We calculated band gap, mean nearest-neighbour distance and density for 8 crystals that contain oxygen with PBEsol, running VASP 6.6.1. The values follow.

\begin{tabular}{lrrrr}
\hline
crystal & structure & band gap (eV) & mean nearest-neighbour distance (Å) & density (g/cm³) \\
\hline
V4AlGaBi2O16 & P1 & 1.74 & 1.81 & 5.95 \\
CsAuO2 & P6\_3/mmc & 0.00 & 2.41 & 9.08 \\
CoCu3Pd4O8 & R-3m & 0.00 & 1.92 & 7.77 \\
HfGeSn2O8 & I-4m2 & 0.68 & 1.94 & 6.99 \\
Ca3MnO4 & Pm-3m & 2.10 & 2.34 & 3.88 \\
NbIr2RuO8 & Cmmm & 0.00 & 1.97 & 9.00 \\
La2CuO4 & Cmce & 0.00 & 2.14 & 7.20 \\
SiGeCO6 & P2 & 4.37 & 1.50 & 3.15 \\
\hline
\end{tabular}

Where the band gap is larger, the density is mostly lower.